Crystals that contain oxygen: volume per atom and minimum direct gap

We run VASP 6.6.1 with PBEsol on 9 crystals that contain oxygen and report their calculated volume per atom and minimum direct gap in the table.

<table>
<tr><th>crystal</th><th>volume per atom (Å³)</th><th>minimum direct gap (eV)</th></tr>
<tr><td>Mg7ZnO8 (Cmmm)</td><td>9.380</td><td>3.82</td></tr>
<tr><td>MnCdO3 (I4/mcm)</td><td>10.135</td><td>0.23</td></tr>
<tr><td>SrTiO3 (R3m)</td><td>11.848</td><td>2.31</td></tr>
<tr><td>LuScTaNbO8 (P2)</td><td>11.944</td><td>3.70</td></tr>
<tr><td>HfO2 (I4/m)</td><td>13.880</td><td>4.43</td></tr>
<tr><td>Ba2SiO4 (Pnma)</td><td>15.623</td><td>4.82</td></tr>
<tr><td>Au8SO3 (P-42m)</td><td>18.545</td><td>0.42</td></tr>
<tr><td>Rb2PbO2 (P2_12_12_1)</td><td>24.583</td><td>2.46</td></tr>
<tr><td>RbYSeO (Pmm2)</td><td>29.510</td><td>0.76</td></tr>
</table>

At 4.82 eV, the minimum direct gap of Ba2SiO4 exceeds that of every other crystal here, and at 0.23 eV, the minimum direct gap of MnCdO3 falls below all the rest. Across the table, the minimum direct gap gives no clear guide to the volume per atom.